Calculated birefringence, effective electron mass and refractive index of crystals of space group I4mm

Each row of the table is one of 10 crystals of space group I4mm. The columns give birefringence, effective electron mass and refractive index, calculated with PBEsol and the program VASP 6.6.1.

| crystal | birefringence, extraordinary less ordinary index | electron mass (mₑ) | long-wavelength refractive index |
|---|---|---|---|
| TiSnPb2O6 | -0.036 | 0.32 | 2.615 |
| ZrHfPb2O6 | -0.075 | 0.32 | 2.483 |
| HfSnPb2O6 | -0.069 | 0.32 | 2.445 |
| BaZr2PbO6 | -0.028 | 0.57 | 2.353 |
| CaLaAlO4 | 0.027 | 0.63 | 2.078 |
| Sr4H4Br3Cl | 0.009 | 0.51 | 2.002 |
| K4Li4TeS3 | -0.042 | 0.31 | 1.995 |
| Sr4H4BrCl3 | 0.003 | 0.53 | 1.952 |
| KNa2AgO2 | 0.104 | 0.70 | 1.866 |
| CsRb3I2Br2 | -0.009 | 0.29 | 1.800 |

The effective electron mass ranges from 0.29 mₑ for CsRb3I2Br2 to 0.70 mₑ for KNa2AgO2. So KNa2AgO2 has the largest value, and CsRb3I2Br2 has the smallest. A tendency appears when we sort by the effective electron mass. As the effective electron mass becomes larger, the birefringence mostly becomes higher. ZrHfPb2O6 and CsRb3I2Br2 run against this tendency. Although ZrHfPb2O6 has the larger effective electron mass (0.32 mₑ, compared with 0.29 mₑ for CsRb3I2Br2), its birefringence of -0.075 is lower than the -0.009 of CsRb3I2Br2.